**Results for the density and mean nearest-neighbour distance of crystals of space group R3 that contain sulfur**

The table lists the density and mean nearest-neighbour distance of 13 crystals of space group R3 that contain sulfur, calculated with PET-MAD-S 1.6+D3(BJ) in UPET.

| crystal | density (g/cm³) | mean nearest-neighbour distance (Å) |
|---|---|---|
| Sn3Se5S | 5.7 | 2.654 |
| Sn3Se4S2 | 5.4 | 2.638 |
| Ca2ZrHfS6 | 3.9 | 2.585 |
| Hg3SeS2 | 7.7 | 2.570 |
| Cd3SeS2 | 5.1 | 2.547 |
| ZrHfTiS6 | 4.4 | 2.466 |
| Mg3SeS2 | 2.5 | 2.458 |
| ZnCd5S6 | 4.7 | 2.442 |
| AlGaIn2S6 | 4.4 | 2.438 |
| Al2GaInS6 | 3.9 | 2.396 |
| Zn2GeSnS6 | 4.5 | 2.392 |
| Zn3SeS2 | 4.6 | 2.342 |
| Cu6Hg3As4S12 | 5.5 | 2.304 |

The largest mean nearest-neighbour distance in the table was found for Sn3Se5S, at 2.654 Å, and the smallest for Cu6Hg3As4S12, at 2.304 Å. No clear relation between the mean nearest-neighbour distance and the density was found in this table. The mean nearest-neighbour distance increased monotonically down the group in the series Zn3SeS2 2.342 Å, Cd3SeS2 2.547 Å, Hg3SeS2 2.570 Å.